Computed distance to the site's neighbours and density of states near the Fermi level of point defects in crystals that contain cadmium

This table covers 7 point defects in crystals that contain cadmium. Their distance to the site's neighbours and density of states near the Fermi level were obtained from calculations with r2SCAN in the unnamed code.

```
crystal     crystal structure                      defect  mean distance to neighbours (Å)  DOS within 0.4 eV of the Fermi level (states/eV per atom)
Cd3SeS2                 P-3m1                      25% Bi                            3.151                                                      0.113
Mg4CdTe4Se               R-3m                      25% Sb                            3.107                                                      0.184
CaCdBiF                P4/nmm  Se-doped, cell of 32 atoms                            3.003                                                      0.113
CdSe                rock salt  Zn-doped, cell of 32 atoms                            2.806                                                      0.247
Cd4TeS3                  R-3m  Ga-doped, cell of 32 atoms                            2.634                                                      0.115
CdO                 rock salt                    6.25% As                            2.564                                                      0.229
LaCd2Ru2B              P4/mmm  Ir-doped, cell of 24 atoms                            2.150                                                      0.579
```

In most pairs of crystals, the one whose distance to the site's neighbours is larger has the lower density of states near the Fermi level. One departure from the trend concerns Mg4CdTe4Se with 25% Sb and Se-doped CaCdBiF. The distance to the site's neighbours is 3.107 Å for Mg4CdTe4Se with 25% Sb and 3.003 Å for Se-doped CaCdBiF, while the density of states near the Fermi level is 0.184 states/eV per atom and 0.113 states/eV per atom respectively, so the density of states near the Fermi level of Mg4CdTe4Se with 25% Sb is higher.